For this exercise, 17 point defects in crystals that contain manganese were calculated with PBEsol in VASP, and the table gives their maximum atomic spin moment and density of states near the Fermi level.

| crystal | crystal structure | defect | max. spin moment of an atom (μB) | DOS within 0.4 eV of the Fermi level (states/eV per atom) |
|---|---|---|---|---|
| MnPt8 | I4/mmm | Co-doped, cell of 27 atoms | 3.5 | 1.160 |
| MnCoPd3Pt3 | P-4m2 | 8.33% Cu | 3.7 | 1.130 |
| Mn2Fe2CoNi11 | Pmmm | Cr-doped, cell of 32 atoms | 3.2 | 0.996 |
| MnFe2Ni5 | Cmmm | 12.5% Al | 2.8 | 0.994 |
| MnCo | CsCl type | Cu-doped, cell of 32 atoms | 2.8 | 0.941 |
| LaMnSi | P4/nmm | La vacancy, cell of 23 atoms | 1.9 | 0.909 |
| MnFe2Si | Heusler | Co-doped, cell of 32 atoms | 2.5 | 0.800 |
| MnPt | P4/mmm | Zn-doped, cell of 32 atoms | 3.7 | 0.686 |
| Mn2CdSi | P4/mmm | 12.5% In | 2.4 | 0.638 |
| MnCoGe2 | P6/mmm | Pd-doped, cell of 36 atoms | 1.9 | 0.629 |
| MnGa | P4/mmm | 12.5% Mo, +1.5% biaxial strain in the (001) plane | 2.6 | 0.586 |
| MnRu2Sb | Heusler | Cr-doped, cell of 32 atoms | 3.5 | 0.543 |
| MnCo2Ge | Heusler | Fe-doped, cell of 32 atoms | 3.0 | 0.444 |
| MnTe | NiAs type | Cd-doped, cell of 36 atoms | 3.9 | 0.435 |
| MnBe2Co | Heusler | Ni-doped, cell of 32 atoms | 2.6 | 0.417 |
| MnCuSb | I-4m2 | Bi-doped, cell of 24 atoms | 3.9 | 0.407 |
| MnB2 | P6/mmm | Zr-doped, cell of 24 atoms | 2.2 | 0.345 |

Looking down the density of states near the Fermi level column, the largest value belongs to Co-doped MnPt8 (1.160 states/eV per atom) and the smallest to Zr-doped MnB2 (0.345 states/eV per atom). For this set, the maximum atomic spin moment and the density of states near the Fermi level appear to be unrelated. Of the crystals in the table, 3 contain platinum. Their mean density of states near the Fermi level is 0.992 states/eV per atom, compared with 0.649 states/eV per atom for all the others.